# Calculated substitution energy, distance to the site's neighbours and change in volume per atom of point defects in crystals that contain phosphorus

For 8 point defects in crystals that contain phosphorus we ran PBE+D3(BJ) calculations in GPAW. The table shows the resulting substitution energy, distance to the site's neighbours and change in volume per atom.

```
crystal     crystal structure                      defect  substitution energy (eV)  mean distance to neighbours (Å)  change in volume (%)
VPBr                   P6_3mc  Se-doped, cell of 24 atoms                       0.2                             2.51                 -1.15
As4P                       Cm  Si-doped, cell of 30 atoms                       0.2                             2.46                 -1.30
SiPBr                    Ima2   S-doped, cell of 30 atoms                       0.4                             2.17                 -1.04
VInP2I2                 P-6m2  Te-doped, cell of 24 atoms                       1.0                             2.90                 -0.32
Pd3P2S8                 P-3m1  Sb-doped, cell of 26 atoms                       1.1                             2.40                  2.64
Al2B2AsPN2              P-6m2  Se-doped, cell of 32 atoms                       1.4                             1.93                 -0.57
GaP               zinc blende  Te-doped, cell of 32 atoms                       1.5                             2.67                  2.78
AlGa3P4                 P-4m2  Si-doped, cell of 32 atoms                       1.8                             2.41                  0.55
```

The change in volume per atom ranges from -1.30 % for Si-doped As4P up to 2.78 % for Te-doped GaP. Crystals with a larger change in volume per atom tend to have a higher substitution energy as well, though not in every case. An example that breaks the pattern: Te-doped VInP2I2 (change in volume per atom -0.32 %, substitution energy 1.0 eV) and Se-doped Al2B2AsPN2 (change in volume per atom -0.57 %, substitution energy 1.4 eV). Although the change in volume per atom of Te-doped VInP2I2 is larger, its substitution energy is lower. These are neutral defects. Atoms removed or added are exchanged with the pure elements, and the energies refer to that.